This page collects the calculated Poisson's ratio and estimated Vickers hardness of 11 crystals that contain nitrogen, obtained with MACE-MPA-0 in MACE.

```
crystal      structure  Poisson's ratio  estimated Vickers hardness (GPa)
In6Sb2P3N         P3m1             0.38                                 2
GaIn5As3N3          Cm             0.36                                 4
In2PN             P3m1             0.34                                 4
Ga6As4PN            Pm             0.29                                 5
Al3In3As2N4       P3m1             0.33                                 6
Al3P2N            C222             0.32                                 7
Al2In4PN5         P3m1             0.32                                 7
AlIn5N6           P31m             0.29                                 9
Al4GaInN6           Cm             0.26                                15
AlGa4N5            I-4             0.24                                15
Si3Ge3N8            R3             0.27                                18
```

- Of all entries, In6Sb2P3N has the highest Poisson's ratio (0.38) and AlGa4N5 the lowest Poisson's ratio (0.24).
- Where the estimated Vickers hardness is higher, the Poisson's ratio is usually lower.
- Al3P2N goes against this: its estimated Vickers hardness is higher than that of Ga6As4PN (7 GPa against 5 GPa), yet its Poisson's ratio is higher (0.32 against 0.29).
- Averaged over the 7 crystals that contain indium, the Poisson's ratio is 0.33. For the others it is 0.28.